The following data cover 9 aluminium-doped crystals that contain silicon. For each, the table gives the change in volume per atom and distance to the site's neighbours, calculated with PET-OMAD-S in UPET 0.3.1.

```
crystal     crystal structure                      defect  change in volume (%)  mean distance to neighbours (Å)
MoSiC2                    R3m  Al-doped, cell of 28 atoms                  1.28                           2.0059
Li2ZnSi3                 P3m1  Al-doped, cell of 24 atoms                  1.17                           2.6374
Ti7PtSi8                   Pm  Al-doped, cell of 32 atoms                  0.71                           2.6432
Ta5Si3                 I4/mcm  Al-doped, cell of 32 atoms                  0.63                           2.7840
ZrTi2PtSi4                 Pm  Al-doped, cell of 32 atoms                  0.59                           2.6728
Si5Ge7Sn2                 R3m  Al-doped, cell of 42 atoms                  0.37                           2.4741
NiSi2                fluorite  Al-doped, cell of 24 atoms                  0.22                           2.3731
Ni4Si3Ge                   R3  Al-doped, cell of 32 atoms                 -0.53                           2.4529
SiGe2Sn                  P3m1  Al-doped, cell of 36 atoms                 -1.07                           2.4475
```

The change in volume per atom does not follow the distance to the site's neighbours in any clear way across the crystals listed. Although the distance to the site's neighbours of Al-doped Si5Ge7Sn2 (2.4741 Å) is close to that of Al-doped SiGe2Sn (2.4475 Å), their changes in volume per atom are well apart, at 0.37 % and -1.07 %. Of the crystals listed, Al-doped Ta5Si3 has the largest distance to the site's neighbours, at 2.7840 Å, and Al-doped MoSiC2 has the smallest distance to the site's neighbours, at 2.0059 Å.